Table of gap between filled and empty levels and maximum atomic spin moment, point defects in crystals that contain oxygen

Set: 11 point defects in crystals that contain oxygen. Quantities: gap between filled and empty levels and maximum atomic spin moment. Source: B3LYP calculations in VASP. The crystal structures were relaxed beforehand with PBE.

| crystal | crystal structure | defect | gap between filled and empty levels (eV) | max. spin moment of an atom (μB) |
|---|---|---|---|---|
| Cs2O | R-3m | Cs vacancy, cell of 35 atoms | 0.8 | 0.24 |
| MgCd2O3 | P-3m1 | Cd vacancy, cell of 23 atoms | 0.0 | 0.34 |
| HfTi2GeO8 | P2/m | O vacancy (next to 1 Hf and 2 Ti), cell of 23 atoms | 1.6 | 0.45 |
| MgZn2O3 | Cmc2_1 | Zn vacancy (site 1 of 2), cell of 23 atoms | 0.0 | 0.46 |
| WMoO6 | P4mm | 16.7% N | 0.0 | 0.52 |
| LiAlO2 | P4_12_12 | 12.5% N | 3.0 | 0.56 |
| Sn3PbO8 | Cmmm | Sn vacancy (site 2 of 2), cell of 23 atoms | 0.0 | 0.56 |
| ZrO2 | P4_2/nmc | 12.5% Ta | 1.2 | 0.71 |
| SnSiO4 | Cmmm | Nb-doped, cell of 24 atoms | 2.0 | 0.77 |
| SiO2 | P4_12_12 | Si vacancy, cell of 23 atoms | 2.1 | 0.83 |
| HfGeO4 | I4_1/a | V-doped, cell of 24 atoms | 3.1 | 1.04 |

Top of the range in maximum atomic spin moment: V-doped HfGeO4, 1.04 μB. Bottom: the Cs vacancy in Cs2O, 0.24 μB. A larger maximum atomic spin moment usually goes with a larger gap between filled and empty levels in this table. Not all pairs follow the trend. The Sn vacancy in Sn3PbO8 has a larger maximum atomic spin moment than the O vacancy in HfTi2GeO8 (0.56 μB vs. 0.45 μB). Its gap between filled and empty levels is smaller, though: 0.0 eV vs. 1.6 eV.